## Results for crystals of space group C2/c that contain carbon: formation energy, volume per atom and lattice parameter c

The table below lists the formation energy, volume per atom and lattice parameter c of 8 crystals of space group C2/c that contain carbon, calculated with PET-OMat-S in UPET. Mean atomic masses are also listed. They follow from the formula of each crystal rather than from the calculations.

```
crystal  mean atomic mass (u)  formation energy (eV/atom)  volume per atom (Å³)  c (Å)
NaLiC2                   13.5                        0.08                15.062   6.19
CaC2                     21.4                       −0.08                16.232   7.28
Mn5C2                    42.7                       −0.16                 9.079   4.96
TaNb2C3                  67.1                       −0.56                11.367   5.50
HfNbC2                   73.9                       −0.79                11.923   5.60
TiTaWC3                  74.8                       −0.51                10.631   5.39
Ta2VC3                   74.8                       −0.56                10.632   5.38
Ta2NbC3                  81.8                       −0.60                11.299   5.49
```

Of all crystals listed, CaC2 shows the largest lattice parameter c (7.28 Å). At the other end of the range stands Mn5C2, with 4.96 Å. The data suggest that volume per atom and lattice parameter c are linked, in the sense that a larger lattice parameter c is mostly found together with a larger volume per atom. Against this tendency, Ta2VC3 has a larger volume per atom than TiTaWC3 (10.632 Å³ and 10.631 Å³) but a smaller lattice parameter c (5.38 Å and 5.39 Å).